**Log entry, crystals with the antifluorite structure that contain silicon: density, lattice parameter a, minimum optical phonon frequency and maximum zone-centre phonon frequency without LO shift**

Below are calculated density, lattice parameter a, minimum optical phonon frequency and maximum zone-centre phonon frequency without LO shift for 6 crystals with the antifluorite structure that contain silicon. The method throughout is PET-OMat-S, and the code is UPET.

| crystal | density (g/cm³) | a (Å) | min. optical phonon at Γ (cm⁻¹) | max. phonon at Γ, no LO shift (cm⁻¹) |
|---|---|---|---|---|
| Mg2Si | 1.97 | 6.3662 | 256.94 | 276.47 |
| Ni2Si | 6.47 | 5.3068 | 243.30 | 393.25 |
| Co2Si | 6.60 | 5.2772 | 236.63 | 415.94 |
| Pd2Si | 8.52 | 5.7262 | 184.59 | 307.00 |
| Pt2Si | 14.75 | 5.7325 | 155.65 | 313.99 |
| In2Si | 5.48 | 6.7843 | 99.87 | 148.66 |

Crystals with a higher maximum zone-centre phonon frequency without LO shift tend to have a smaller lattice parameter a, though this is a tendency and not a strict rule. For Pt2Si and Pd2Si the rule breaks down. The maximum zone-centre phonon frequency without LO shift is 313.99 cm⁻¹ for Pt2Si and 307.00 cm⁻¹ for Pd2Si, while the lattice parameter a is 5.7325 Å for Pt2Si and 5.7262 Å for Pd2Si, so the lattice parameter a of Pt2Si is larger.

The highest maximum zone-centre phonon frequency without LO shift belongs to Co2Si, with 415.94 cm⁻¹, and the lowest maximum zone-centre phonon frequency without LO shift to In2Si, with 148.66 cm⁻¹. For Ni2Si 393.25 cm⁻¹, Pd2Si 307.00 cm⁻¹, Pt2Si 313.99 cm⁻¹, where one element steps down its group, the maximum zone-centre phonon frequency without LO shift follows no single direction.